Maximum gap near the Fermi level, substitution energy and distance to the site's neighbours of silicon-doped crystals

For 10 silicon-doped crystals, the maximum gap near the Fermi level, substitution energy and distance to the site's neighbours were calculated with r2SCAN. The calculations were run in the unnamed code, and the results are collected in the table.

```
crystal    crystal structure                      defect  max. gap near the Fermi level (eV)  substitution energy (eV)  mean distance to neighbours (Å)
Mg2GeO4               spinel  Si-doped, cell of 56 atoms                                4.28                      -3.2                           1.6698
KNa2AsO4               I-42m  Si-doped, cell of 32 atoms                                4.02                      -1.8                           1.6337
GeS2                   I-42d  Si-doped, cell of 48 atoms                                2.97                      -1.0                           2.1369
MgGeP2                Pna2_1  Si-doped, cell of 32 atoms                                1.71                      -0.5                           2.2590
AlGa2N3               P6_3mc  Si-doped, cell of 36 atoms                                2.60                       0.9                           1.7752
AlGa3P4                P-43m  Si-doped, cell of 32 atoms                                1.84                       1.7                           2.2827
Al2GaInN4                 Cm  Si-doped, cell of 32 atoms                                1.79                       2.3                           1.7989
CdSe                wurtzite  Si-doped, cell of 36 atoms                                0.39                       4.3                           2.6062
MgSe                wurtzite  Si-doped, cell of 72 atoms                                1.13                       5.8                           2.6738
ZrO2                  P2_1/c  Si-doped, cell of 24 atoms                                1.96                       9.7                           2.2877
```

A tendency can be seen for the distance to the site's neighbours to be smaller in crystals whose maximum gap near the Fermi level is larger. This does not hold for every pair. Si-doped ZrO2 has a larger maximum gap near the Fermi level than Si-doped MgGeP2 (1.96 eV against 1.71 eV), but a larger distance to the site's neighbours (2.2877 Å against 2.2590 Å).

A mean maximum gap near the Fermi level of 3.42 eV is found for the 3 crystals that contain oxygen, compared with 1.78 eV for the rest. For Si-doped Mg2GeO4, a maximum gap near the Fermi level of 4.28 eV is calculated, which is the largest in the table. The smallest maximum gap near the Fermi level is that of Si-doped CdSe, 0.39 eV.

The energies listed are for neutral defects. Atoms removed or added are exchanged with the pure elements.